## Computed minimum direct gaps for crystals of space group Cc

We ran r2SCAN calculations in VASP 6.6.1 for 16 crystals of space group Cc. The table shows the resulting minimum direct gaps. All crystal structures had been relaxed with PBEsol before these calculations. Unlike the other columns, the mean atomic mass follows directly from the formula.

\begin{tabular}{lrr}
\hline
crystal & mean atomic mass (u) & minimum direct gap (eV) \\
\hline
SiO2 & 20.03 & 6.2 \\
Ge2N2O & 37.85 & 3.2 \\
Ge2SiN4 & 32.77 & 3.1 \\
TiSiN2O & 23.99 & 2.8 \\
Zn4SiS6 & 43.81 & 2.2 \\
Al3AsP2 & 36.30 & 2.0 \\
SiGeP2O & 35.73 & 1.5 \\
ScSbSe3 & 80.73 & 1.1 \\
PtGeO3 & 63.14 & 0.9 \\
YSbSe3 & 89.52 & 0.9 \\
SiGe & 50.36 & 0.9 \\
In3AsP2 & 80.22 & 0.8 \\
LiAsSe2 & 59.95 & 0.7 \\
GaCuTeSe & 84.96 & 0.7 \\
GaIn2As3 & 87.35 & 0.3 \\
InCuSeS & 72.35 & 0.3 \\
\hline
\end{tabular}

In most cases, the crystal with the higher mean atomic mass has the smaller minimum direct gap. Compare YSbSe3 and InCuSeS. YSbSe3 has a higher mean atomic mass (89.52 u, against 72.35 u for InCuSeS), but a larger minimum direct gap (0.9 eV, against 0.3 eV).

ScSbSe3 and LiAsSe2 are also an exception. ScSbSe3 has the higher mean atomic mass (80.73 u against 59.95 u), but its minimum direct gap is larger: 1.1 eV against 0.7 eV. The mean minimum direct gap is 2.9 eV for the 5 crystals that contain oxygen and 1.2 eV for the rest.